The table lists the maximum gap near the Fermi level and change in volume per atom of 12 point defects in crystals that contain nitrogen. All values were calculated with r2SCAN in the unnamed plane-wave code.

| crystal | crystal structure | defect | max. gap near the Fermi level (eV) | change in volume (%) |
|---|---|---|---|---|
| GaIn5N6 | P31m | Pb-doped, cell of 36 atoms | 0.353 | 1.28 |
| GaN | rock salt | 6.25% Co | 1.037 | -1.03 |
| AlGa7N8 | Cm | P-doped, cell of 48 atoms | 2.380 | 2.68 |
| SiN2 | Pa-3 | W-doped, cell of 48 atoms | 2.180 | 2.91 |
| Mg2SiGeN4 | P2_1 | Al-doped, cell of 32 atoms | 3.646 | 0.27 |
| Sc5InN6 | P2/m | S-doped, cell of 24 atoms | 0.941 | 4.34 |
| YAl4N5 | C2/m | Hf-doped, cell of 60 atoms | 2.198 | 1.79 |
| KCSN | Pbcm | O-doped, cell of 32 atoms | 1.807 | -0.04 |
| Sc2GaInN4 | P3m1 | O-doped, cell of 32 atoms | 1.619 | 0.55 |
| Si3N4 | Fd-3m | 12.5% C | 2.480 | 2.33 |
| Si3Ge3N8 | Imm2 | In-doped, cell of 28 atoms | 2.815 | 3.68 |
| CdCN2 | R-3m | 6.25% Ga | 2.490 | -1.32 |

There is no clear link between the maximum gap near the Fermi level and the change in volume per atom in these data. Of all entries, S-doped Sc5InN6 has the largest change in volume per atom: 4.34 %. At the other end is CdCN2 with 6.25% Ga, with -1.32 %. A close maximum gap near the Fermi level does not imply a close change in volume per atom. For Si3N4 with 12.5% C the values are 2.480 eV and 2.33 %. For CdCN2 with 6.25% Ga they are 2.490 eV and -1.32 %.